# Crystals of two elements: elastic constant C11, shear modulus, mean nearest-neighbour distance and band gap

All values in the table below are results of calculations with revPBE in ABINIT. They give the elastic constant C11, shear modulus, mean nearest-neighbour distance and band gap of 6 crystals of two elements.

| crystal | structure | C11 (GPa) | shear modulus (GPa) | mean nearest-neighbour distance (Å) | band gap (eV) |
|---|---|---|---|---|---|
| AlIr | CsCl type | 300.10 | 90.56 | 2.62 | 0.0 |
| MgSe | rock salt | 106.14 | 39.25 | 2.77 | 1.8 |
| ZnTe | zinc blende | 58.79 | 20.94 | 2.70 | 1.1 |
| ZnSe | zinc blende | 72.69 | 26.18 | 2.51 | 1.2 |
| MgO | rock salt | 245.30 | 110.15 | 2.14 | 4.3 |
| AlRh | CsCl type | 279.41 | 88.72 | 2.61 | 0.0 |

Of all crystals listed, AlIr has the highest elastic constant C11 (300.10 GPa) and ZnTe the lowest (58.79 GPa). The shear modulus and the elastic constant C11 tend to rise together across the table. Of MgO and AlIr, it is MgO that has the higher shear modulus (110.15 GPa, against 90.56 GPa for AlIr). Its elastic constant C11, however, is lower: 245.30 GPa against 300.10 GPa.